### Crystals that contain beryllium: formation energy, density and mean nearest-neighbour distance

MACE 0.3.16 was used with MACE-MPA-0 to calculate formation energy, density and mean nearest-neighbour distance. The calculations cover 9 crystals that contain beryllium. The table below gives the results. The mean atomic mass is not a calculated result. It follows directly from the chemical formula.

| crystal | formation energy (eV/atom) | density (g/cm³) | mean nearest-neighbour distance (Å) | mean atomic mass (u) |
|---|---|---|---|---|
| Be4TeS7 (F-43m) | -0.469 | 2.66 | 2.130 | 32.3 |
| CaBeO2 (I-42d) | -2.806 | 3.22 | 1.842 | 20.3 |
| Be4TeSe7 (F-43m) | -0.353 | 4.01 | 2.269 | 59.7 |
| Be4TeO7 (F-43m) | -2.335 | 4.07 | 1.667 | 23.0 |
| Be3InAs2P (P-6m2) | -0.052 | 4.49 | 2.307 | 46.1 |
| Be3CdO4 (I-42m) | -2.229 | 4.67 | 1.755 | 25.4 |
| VMnBe (Ama2) | -0.194 | 5.92 | 2.339 | 38.3 |
| BeGaCo2 (Heusler) | -0.301 | 7.82 | 2.384 | 49.2 |
| BePbN2 (I-42d) | 0.053 | 8.45 | 1.898 | 61.1 |

For BePbN2, the formation energy is 0.053 eV/atom. No other crystal in the table reaches this value. At the other end, CaBeO2 has the lowest formation energy, -2.806 eV/atom. Sorting by formation energy gives a rough picture of the mean atomic mass. Crystals with a higher formation energy mostly also have a higher mean atomic mass. Compare Be3InAs2P with Be4TeSe7. The formation energy is -0.052 eV/atom for Be3InAs2P and -0.353 eV/atom for Be4TeSe7, so it is higher for Be3InAs2P. The mean atomic mass is 46.1 u for Be3InAs2P and 59.7 u for Be4TeSe7, which is lower for Be3InAs2P. Of the crystals in the table, 3 contain oxygen. Their mean formation energy is -2.457 eV/atom. For the rest the mean is -0.219 eV/atom.